Listed here are 9 sheets that contain selenium with their mean nearest-neighbour distance and band gap, as calculated with PBE in GPAW.

```
crystal	mean nearest-neighbour distance (Å)	band gap (eV)
HfSnTeSe2S	2.66	0.00
Re3Se5S	2.48	0.00
VSn2Se6	2.60	0.00
Hf2Ta2TeSe3S4	2.56	0.00
In4TeSe2S	2.66	1.41
Ga2In4SeS5	2.48	1.68
Al5GaSe4S2	2.40	2.04
Al4Ga2Se3S3	2.37	2.09
AlGa3Se2S2	2.41	2.12
```

Among the crystals that contain gallium, 4 in all, the band gap averages 1.98 eV. The remaining crystals average 0.28 eV. On the whole, the mean nearest-neighbour distance is smaller where the band gap is larger. In4TeSe2S has a larger band gap than Re3Se5S (1.41 eV against 0.00 eV), yet its mean nearest-neighbour distance is larger: 2.66 Å against 2.48 Å.